**Calculated elastic constant C11, basal-plane product of resistivity and mean free path and bulk modulus for crystals of space group P6/mmm that contain boron**

This table collects calculated elastic constant C11, basal-plane product of resistivity and mean free path and bulk modulus for 6 crystals of space group P6/mmm that contain boron. The calculations used r2SCAN and were carried out in VASP.

| crystal | C11 (GPa) | basal-plane product of resistivity and mean free path (×10⁻¹⁶ Ω m²) | bulk modulus (GPa) |
|---|---|---|---|
| MoB2 | 618.28 | 5.600 | 313 |
| AlB2 | 600.46 | 11.321 | 193 |
| ZrB2 | 578.63 | 22.157 | 243 |
| TaB2 | 616.54 | 5.833 | 316 |
| YB2 | 367.46 | 11.134 | 167 |
| NbB2 | 609.45 | 6.135 | 297 |

The basal-plane product of resistivity and mean free path ranges from 5.600 ×10⁻¹⁶ Ω m² for MoB2 to 22.157 ×10⁻¹⁶ Ω m² for ZrB2. Crystals with a larger basal-plane product of resistivity and mean free path tend to have a lower elastic constant C11, though not without exception. One exception is AlB2 compared with YB2. Its basal-plane product of resistivity and mean free path of 11.321 ×10⁻¹⁶ Ω m² exceeds the 11.134 ×10⁻¹⁶ Ω m² of YB2, while its elastic constant C11 of 600.46 GPa is higher than the 367.46 GPa of YB2.